**Point defects in crystals that contain zinc: calculated maximum shift of a host atom and defect formation energy**

The following table summarises calculated maximum shift of a host atom and defect formation energy for 13 point defects in crystals that contain zinc, obtained with SevenNet-0 in SevenNet.

| crystal | crystal structure | defect | max. shift of a host atom (Å) | defect formation energy (eV) |
|---|---|---|---|---|
| MgZnO2 | R-3m | Mg-on-Zn antisite, cell of 32 atoms | 0.0 | -2.80 |
| ZnSiAs2 | I-42d | As vacancy, cell of 31 atoms | 0.5 | 2.16 |
| ZnO | P4_2/mnm | Zn vacancy, +3% biaxial strain in the (001) plane, cell of 31 atoms | 0.4 | 2.22 |
| Mg3Zn5O8 | Pm | O vacancy (site 4 of 8), cell of 31 atoms | 0.2 | 4.60 |
| TiZnO3 | R-3 | O interstitial, cell of 41 atoms | 0.8 | 1.79 |
| ZnNiCu2 | P4/mmm | Zn-on-Ni antisite, cell of 32 atoms | 0.1 | 0.07 |
| ZnS | P6_3mc | F interstitial, +2.4% biaxial strain in the (0001) plane, cell of 33 atoms | 0.2 | -1.59 |
| Mg5Zn3O8 | C2/m | O vacancy (site 3 of 4), cell of 31 atoms | 0.5 | 5.27 |
| Mg5ZnS6 | Cmmm | Mg vacancy (site 3 of 3), cell of 23 atoms | 0.3 | 4.46 |
| ZnHgSeS | R3m | Se vacancy, cell of 27 atoms | 2.4 | 2.04 |
| ZnGeN2 | R3m | N interstitial, cell of 29 atoms | 0.7 | 2.43 |
| Mg2Zn3O5 | R3m | Mg interstitial, cell of 31 atoms | 0.7 | 1.04 |
| Li2ZnSeO | P4/mmm | Se-on-Zn antisite, cell of 40 atoms | 0.1 | 2.53 |

Neither a rising nor a falling tendency of the maximum shift of a host atom with the defect formation energy can be made out in these data. Defect energies are stated for neutral defects, with atoms exchanged with the pure elements.